**Calculated band gaps for crystals that contain scandium**

For 9 crystals that contain scandium, we calculated the band gaps with r2SCAN, using VASP 6.6.1. The results are collected in the table that follows. These calculations start from structures that had already been relaxed, using PBE rather than the method applied here. Only the mean atomic mass does not come from the calculations, since it is determined by the formula.

| crystal | structure | mean atomic mass (u) | band gap (eV) |
|---|---|---|---|
| ScTaPb2S6 | Pmna | 83.27 | 0.24 |
| YSc2Al2As5 | R3m | 60.74 | 0.00 |
| Sc4GaIn | P-6m2 | 60.73 | 0.00 |
| LuSc2N3 | Immm | 51.15 | 0.27 |
| Sc2Co | I4/mcm | 49.62 | 0.00 |
| K2ScTa2O8 | P4/mmm | 47.16 | 0.00 |
| Y3Sc2AlN6 | P3m1 | 38.97 | 0.56 |
| ScInBN3 | P-3m1 | 35.43 | 1.07 |
| ScAlGa2N4 | Cmm2 | 33.43 | 1.86 |

If we separate the 4 crystals that contain nitrogen from the rest, the mean band gap comes to 0.94 eV for that group and 0.05 eV for the others. Crystals with a larger band gap tend to have a lower mean atomic mass.

One exception is ScTaPb2S6. Its band gap of 0.24 eV is larger than the 0.00 eV of Sc2Co, but its mean atomic mass, at 83.27 u, is higher than that of Sc2Co, at 49.62 u. A further exception appears with LuSc2N3 and K2ScTa2O8. The band gap of LuSc2N3 is larger, at 0.27 eV compared with 0.00 eV for K2ScTa2O8, but its mean atomic mass, 51.15 u, is higher than that of K2ScTa2O8, which is 47.16 u.